# Computed values of electron affinity, minimum direct gap and ionisation energy for films that contain aluminium

Calculations with HSE06@PBE, run in GPAW, provide the electron affinity, minimum direct gap and ionisation energy of the 7 films that contain aluminium listed below. All calculations start from geometries that had been relaxed with PBE.

| crystal | crystal structure | film | electron affinity (eV) | minimum direct gap (eV) | ionisation energy (eV) |
|---|---|---|---|---|---|
| KAlF4(100) | I-4m2 | 7.3 Å | 2.35 | 8.578 | 10.928 |
| GaAlP2(010) | Pmc2_1 | 20.2 Å | 3.82 | 2.351 | 5.899 |
| Al3AsP2(100) | Imm2 | 11.8 Å | 4.14 | 2.129 | 6.043 |
| AlSb(110) | zinc blende | 19.8 Å | 3.87 | 1.873 | 5.131 |
| Al2GaSb3(010) | Imm2 | 13.2 Å | 3.91 | 1.585 | 5.005 |
| AlAs(110) | zinc blende | 6.1 Å | 4.82 | 1.253 | 5.769 |
| Al4Ga6Sb5As5(11-20) | – | 9 Å, As at the surface | 3.93 | 1.238 | 5.114 |

As a rule, those crystals whose minimum direct gap is larger have an electron affinity that is smaller. An exception is Al3AsP2(100) compared with Al2GaSb3(010). Its minimum direct gap is larger: 2.129 eV versus 1.585 eV. Its electron affinity is larger: 4.14 eV versus 3.91 eV. Those 3 crystals in the table that contain arsenic average 4.30 eV in electron affinity, while the others average 3.49 eV.